Results on shear modulus, Poisson's ratio and bulk modulus for crystals of space group C2/m

The table below lists shear modulus, Poisson's ratio and bulk modulus for 9 crystals of space group C2/m, all calculated at the SevenNet-l3i5 level with SevenNet 0.13.0.

```
crystal    shear modulus (GPa)  Poisson's ratio  bulk modulus (GPa)
Y6ScGaN8                  92.4            0.264              165.22
Ca2ZrTeO6                 61.3            0.305              136.80
Ni2Cu3                    55.8            0.343              159.33
IrGe                      46.9            0.388              193.50
ZrAl6W                    37.2            0.367              128.05
Hf2In2O7                  28.7            0.376              106.65
TlAu7O4                    7.3            0.438               56.88
Rb6Br5Cl                   6.7            0.297               14.27
Rb8NbGaO8                  6.7            0.326               16.99
```

With some exceptions, the crystals whose bulk modulus is higher also show a higher shear modulus. Against this trend, IrGe has a higher bulk modulus than Ca2ZrTeO6 (193.50 GPa and 136.80 GPa), but its shear modulus of 46.9 GPa is lower than the 61.3 GPa of Ca2ZrTeO6. At 193.50 GPa, the bulk modulus of IrGe is the highest in the set, while Rb6Br5Cl comes lowest with 14.27 GPa.